Here we collect calculated values of the electron affinity and band gap for 6 sheets that contain oxygen. Every value comes from r2SCAN+rVV10 calculations run in VASP 6.6.1.

| crystal | form | electron affinity (eV) | band gap (eV) |
|---|---|---|---|
| MgH2O2 | single layer | 0.765 | 3.969 |
| CoMoTeO6 | 2 layers | 4.965 | 1.631 |
| Tl2O | 4 layers | 3.949 | 0.979 |
| Hg2MoO4 | single layer | 4.616 | 2.697 |
| B2O3 | 4 layers | 1.994 | 5.521 |
| CdH2O2 | 2 layers | 2.013 | 2.538 |

For the band gap, the extremes are B2O3 (5.521 eV) and Tl2O (0.979 eV), the former being the largest and the latter the smallest. The band gap and the electron affinity tend to move in opposite directions: a larger band gap mostly goes with a smaller electron affinity. The trend does not hold for CoMoTeO6 and Tl2O. Although the band gap of CoMoTeO6 is larger (1.631 eV against 0.979 eV), its electron affinity of 4.965 eV is larger than the 3.949 eV of Tl2O.